**Crystals of space group R-3m that contain carbon and their density of states near the Fermi level and volume per atom**

Calculations with VASP at the r2SCAN+rVV10 level furnish the density of states near the Fermi level and volume per atom of the 11 crystals of space group R-3m that contain carbon collected in the following table. Unlike the other columns, the mean atomic mass is fixed by the formula alone and was not calculated.

| crystal | mean atomic mass (u) | DOS within 0.2 eV of the Fermi level (states/eV per atom) | volume per atom (Å³) |
|---|---|---|---|
| Ta2Nb2MoC5 | 70.37 | 0.376 | 10.98 |
| W2SiC | 101.94 | 0.508 | 12.58 |
| Hf3C2 | 111.90 | 0.468 | 14.76 |
| Ti4WC5 | 43.54 | 0.212 | 10.14 |
| Ti4TaC5 | 43.25 | 0.203 | 10.34 |
| Nb4WC5 | 61.55 | 0.395 | 11.17 |
| Ta3W2C5 | 97.06 | 0.312 | 10.79 |
| HfNb4C5 | 61.02 | 0.238 | 11.41 |
| Zr3C2 | 59.54 | 0.424 | 15.63 |
| Hf2Nb2MoC5 | 69.88 | 0.304 | 11.45 |
| Ti2Nb2MoC5 | 43.76 | 0.315 | 10.61 |

The density of states near the Fermi level is highest for W2SiC, with 0.508 states/eV per atom, and lowest for Ti4TaC5, with 0.203 states/eV per atom. A larger volume per atom tends to accompany a higher density of states near the Fermi level in this table. Compare HfNb4C5 with Ti2Nb2MoC5. With 11.41 Å³ against 10.61 Å³, HfNb4C5 has a larger volume per atom, yet its density of states near the Fermi level of 0.238 states/eV per atom is lower than the 0.315 states/eV per atom of Ti2Nb2MoC5.